We calculated the maximum shift of a host atom, outward shift of the neighbours and defect formation energy of 11 point defects in crystals that contain hafnium. The method was PET-MAD-S 1.6, and the program was UPET.

```
crystal     crystal structure                                                                  defect  max. shift of a host atom (Å)  mean outward shift of neighbours (Å)  defect formation energy (eV)
HfSi2                    Cmcm                                            Hf vacancy, cell of 29 atoms                           0.20                                 -0.11                           3.6
HfPdSi                   Pnma                                            Hf vacancy, cell of 23 atoms                           0.08                                 -0.02                           3.8
HfB2                   P6/mmm  Hf vacancy, +1.6% biaxial strain in the (0001) plane, cell of 23 atoms                           0.02                                 -0.02                           4.7
HfTaN2                   Amm2                               N vacancy (site 1 of 2), cell of 35 atoms                           0.04                                 -0.01                           2.7
HfRh3              Cu3Au type                                            Rh vacancy, cell of 31 atoms                           0.04                                 -0.01                           2.3
HfNbAlC                 P-3m1                                     Hf-on-Nb antisite, cell of 32 atoms                           0.12                                  0.01                          -0.5
Hf3Se2S4                    –                 Se-on-S antisite (site 2 of 4), sheet, cell of 27 atoms                           0.02                                  0.01                           0.5
ZrHfTi2N4               I-4m2               N vacancy (next to 2 Hf, 3 Ti and 1 Zr), cell of 31 atoms                           0.04                                  0.03                           3.0
Hf3InN4                 Pm-3m                                            Hf vacancy, cell of 31 atoms                           0.12                                  0.09                           1.8
Hf2Ti4C3N3                 Cm                     C vacancy (next to 1 Hf and 5 Ti), cell of 35 atoms                           0.12                                  0.10                           1.5
ZrHfPtS6                    –                              Hf-on-Pt antisite, sheet, cell of 36 atoms                           0.12                                  0.12                          -4.8
```

The defect formation energy is highest for the Hf vacancy in HfB2 (4.7 eV) and lowest for the Hf-on-Pt antisite in ZrHfPtS6 (-4.8 eV). Crystals with a higher defect formation energy mostly have a smaller outward shift of the neighbours. There are exceptions. The Hf-on-Nb antisite in HfNbAlC and the Hf vacancy in Hf3InN4 are a counterexample. With 1.8 eV against -0.5 eV, the Hf vacancy in Hf3InN4 has the higher defect formation energy. But its outward shift of the neighbours is larger: 0.09 Å, against 0.01 Å for the Hf-on-Nb antisite in HfNbAlC. A further case does not fit either. For the N vacancy in ZrHfTi2N4 the defect formation energy is 3.0 eV, and for the Rh vacancy in HfRh3 it is 2.3 eV. The defect formation energy of the N vacancy in ZrHfTi2N4 is therefore higher. Its outward shift of the neighbours, however, is larger: 0.03 Å for the N vacancy in ZrHfTi2N4 and -0.01 Å for the Rh vacancy in HfRh3.

All defects here carry no charge. The energies assume that atoms are exchanged with the pure elements.